For 17 crystals that contain tellurium, the band gaps were calculated with HSE03, using VASP 6.6.1. The results are collected in the following table. The crystal structures had been relaxed beforehand with r2SCAN+D3(BJ). The mean atomic mass was derived from the formula of each crystal rather than from the calculations.

```
crystal      structure  mean atomic mass (u)  band gap (eV)
Ta2W2TeSe7          Pm                   117           0.00
W4TeSe4S3         P3m1                   106           0.81
BiSbTe3            R3m                   143           0.46
ZrHf2Te5S           Cm                   124           0.00
BiSbTe2Se         P2/m                   133           0.34
W2Mo2TeSe7          Pm                   103           1.17
InSbTe2Se          R3m                   114           0.43
ZrSiTe          P4/nmm                    82           0.00
Sb2TeSeS           R3m                    96           0.82
SnTeSe          P2_1/m                   108           0.00
BiSb3Te3Se3        R3m                   119           0.20
Mo2TeSeS2         P3m1                    77           0.77
TiTeSe          P2_1/m                    85           0.00
Bi4Te3S3           R3m                   131           0.62
BiSb3Te5Se         R3m                   129           0.32
Nb2W2TeSe7          Pm                   103           0.00
HfTeSe          P2_1/m                   128           0.15
```

Between the band gap and the mean atomic mass, no clear relation could be made out for these crystals. The 5 crystals that contain sulfur had a mean band gap of 0.60 eV, the others one of 0.26 eV.